Here we have 11 films with (11-20) faces that contain oxygen, and for each one the table lists the ionisation energy, band gap and electron affinity, which we calculated with PBE in SIESTA 5.4.2. Just so it's clear, the relaxation of the structures was done earlier, with PBEsol.

| crystal | crystal structure | film | ionisation energy (eV) | band gap (eV) | electron affinity (eV) |
|---|---|---|---|---|---|
| SrMoSnO6(11-20) | P312 | 10.7 Å | 6.724 | 1.50 | 5.2 |
| AlInCdO4(11-20) | R3m | 5.0 Å | 5.482 | 1.01 | 4.5 |
| ScGaHgO4(11-20) | R3m | 8.3 Å | 5.737 | 1.65 | 4.1 |
| MgGaInO4(11-20) | R3m | 5.0 Å | 5.619 | 1.63 | 4.0 |
| MgAlInO4(11-20) | R3m | 6.6 Å | 5.759 | 1.94 | 3.8 |
| AlAuO2(11-20) | R-3m | 7.2 Å | 4.525 | 0.73 | 3.8 |
| NaNbO3(11-20) | R3c | 11.0 Å | 6.256 | 2.48 | 3.8 |
| MgHgO2(11-20) | P3m1 | 5.1 Å | 5.155 | 1.58 | 3.6 |
| HfZnO3(11-20) | R3c | 7.9 Å | 6.148 | 3.07 | 3.1 |
| LiTaO3(11-20) | R3c | 5.1 Å | 6.236 | 3.88 | 2.4 |
| LiNbO2(11-20) | P6_3/mmc | 7.2 Å | 2.756 | 0.46 | 2.3 |

The band gap spans from 0.46 eV for LiNbO2(11-20) up to 3.88 eV for LiTaO3(11-20). So ionisation energy and band gap tend to rise together, and a higher ionisation energy generally means a larger band gap. If you compare SrMoSnO6(11-20) with MgAlInO4(11-20), it goes against the trend. SrMoSnO6(11-20) has the higher ionisation energy (6.724 eV against 5.759 eV), and still its band gap (1.50 eV) is smaller than that of MgAlInO4(11-20) (1.94 eV). Compare NaNbO3(11-20) and LiTaO3(11-20). Their ionisation energy is nearly the same, 6.256 eV and 6.236 eV, but their band gap differs clearly, 2.48 eV against 3.88 eV.